SevenNet-l3i5 calculations with SevenNet 0.13.0 were performed for 11 crystals of space group I4/mmm, and the resulting formation energy, density and volume per atom are given in the table. Mean atomic masses were obtained from the formulae rather than from the calculations.

| crystal | formation energy (eV/atom) | density (g/cm³) | volume per atom (Å³) | mean atomic mass (u) |
|---|---|---|---|---|
| BaRh2As2 | −0.8424 | 7.446 | 21.987 | 98.6 |
| Ta3NbAl4 | −0.2979 | 9.197 | 16.784 | 93.0 |
| CaC2 | −0.0677 | 2.194 | 16.173 | 21.4 |
| NaCuO | −1.0120 | 3.662 | 15.498 | 34.2 |
| ZnCd2N2 | 0.4361 | 6.925 | 15.262 | 63.6 |
| Ba2SiO4 | −2.6172 | 5.989 | 14.525 | 52.4 |
| CaTa2Bi2O9 | −2.3487 | 8.329 | 13.727 | 68.9 |
| Ni2Pt | −0.0409 | 13.599 | 12.718 | 104.2 |
| LiLaTi4Pb2O12 | −2.6377 | 6.444 | 12.159 | 47.2 |
| Zr2TiO6 | −3.0754 | 5.599 | 10.752 | 36.3 |
| Sc2AlN3 | −1.6044 | 4.125 | 10.661 | 26.5 |

A broad positive correlation between density and mean atomic mass is observed, with a higher density mostly going together with a higher mean atomic mass. This tendency is not followed by Ta3NbAl4 and BaRh2As2. Although the density of Ta3NbAl4 is higher (9.197 g/cm³ against 7.446 g/cm³), its mean atomic mass of 93.0 u is lower than the 98.6 u of BaRh2As2. The lower density of BaRh2As2 compared with Ta3NbAl4, despite its heavier atoms, is accounted for by its volume per atom, which is 21.987 Å³ against 16.784 Å³. The densities range from 2.194 g/cm³ for CaC2 to 13.599 g/cm³ for Ni2Pt.